### Maximum gap near the Fermi level and substitution energy of boron-doped crystals

Each of the 8 boron-doped crystals in this table has its maximum gap near the Fermi level and substitution energy from a PBEsol calculation run in GPAW.

```
crystal   crystal structure                     defect  max. gap near the Fermi level (eV)  substitution energy (eV)
Be3Te2S                  Cc  B-doped, cell of 36 atoms                                 1.8                       3.1
Si3Ge3N8                 Pm  B-doped, cell of 28 atoms                                 3.3                       3.0
Si3Sn2C5                R3m  B-doped, cell of 30 atoms                                 0.9                       2.6
LaCO                   C2/m  B-doped, cell of 24 atoms                                 1.6                       2.4
SiC                    P3m1  B-doped, cell of 40 atoms                                 1.1                       2.1
Hf2Si3C5               P3m1  B-doped, cell of 30 atoms                                 0.8                       1.4
Si3Ge4Sn         I2_12_12_1  B-doped, cell of 32 atoms                                 0.2                       0.8
SiGe                   C2/m  B-doped, cell of 32 atoms                                 0.3                       0.7
```

Where the substitution energy is higher, the maximum gap near the Fermi level is usually larger too. B-doped Be3Te2S and B-doped Si3Ge3N8 do not fit the pattern. The substitution energy of B-doped Be3Te2S, 3.1 eV, is higher than that of B-doped Si3Ge3N8, 3.0 eV, but its maximum gap near the Fermi level is smaller: 1.8 eV versus 3.3 eV. No other crystal in the table reaches the maximum gap near the Fermi level of B-doped Si3Ge3N8, 3.3 eV, and none falls below that of B-doped Si3Ge4Sn, 0.2 eV.